### Computed density, volume per atom and band gap of crystals of space group P-43m that contain phosphorus

Calculations with PBEsol+D3(BJ) in GPAW were carried out for 6 crystals of space group P-43m that contain phosphorus. The table lists the resulting density, volume per atom and band gap. No calculation was needed for the mean atomic mass, which followed from the formula.

| crystal | mean atomic mass (u) | density (g/cm³) | volume per atom (Å³) | band gap (eV) |
|---|---|---|---|---|
| Ga4BiP3 | 72.6 | 5.393 | 22.36 | 0.00 |
| Ga4As3P | 66.8 | 5.091 | 21.80 | 0.88 |
| Ga4SbP3 | 61.7 | 4.689 | 21.85 | 0.43 |
| Ga4AsP3 | 55.8 | 4.488 | 20.66 | 1.19 |
| AlGa3P4 | 45.0 | 3.716 | 20.11 | 1.49 |
| Al3GaP4 | 34.3 | 2.838 | 20.08 | 1.47 |

The density was highest for Ga4BiP3 (5.393 g/cm³) and lowest for Al3GaP4 (2.838 g/cm³). Sorted by density, the crystals fell in exactly the same order as sorted by mean atomic mass, without exception. The PBEsol+D3(BJ) band gaps were expected to be somewhat smaller than measured ones, as is usual for this method.